## Results for crystals that contain titanium: density of states near the Fermi level and volume per atom

Below are density of states near the Fermi level and volume per atom for 8 crystals that contain titanium, as obtained from calculations with LAK in VASP 6.6.1.

```
crystal         structure  DOS within 0.2 eV of the Fermi level (states/eV per atom)  volume per atom (Å³)
TiNiSb       half-Heusler                                                        0.9                  17.9
TiPt3Si4               Pm                                                        0.5                  15.6
ZrTi2Ni2Si3            Pm                                                        0.9                  15.0
Ti2NbNi2Si3            Pm                                                        0.8                  14.4
Sr2Ti2O5           P4/mmm                                                        0.3                  13.4
TiTaCo5Ru            Pmm2                                                        0.9                  12.5
Hf2Ti2WC5             R3m                                                        0.2                  11.3
ZrTi3C4              Cmmm                                                        0.1                  11.1
```

Volume per atom and density of states near the Fermi level tend to move together here. Crystals with a larger volume per atom mostly show a higher density of states near the Fermi level. TiPt3Si4 and TiTaCo5Ru do not follow this tendency. TiPt3Si4 has the larger volume per atom (15.6 Å³ against 12.5 Å³), but its density of states near the Fermi level is lower (0.5 states/eV per atom against 0.9 states/eV per atom).

The 3 crystals that contain nickel have a mean volume per atom of 15.8 Å³. For the others the mean is 12.8 Å³. The volume per atom ranges from 11.1 Å³ for ZrTi3C4 to 17.9 Å³ for TiNiSb.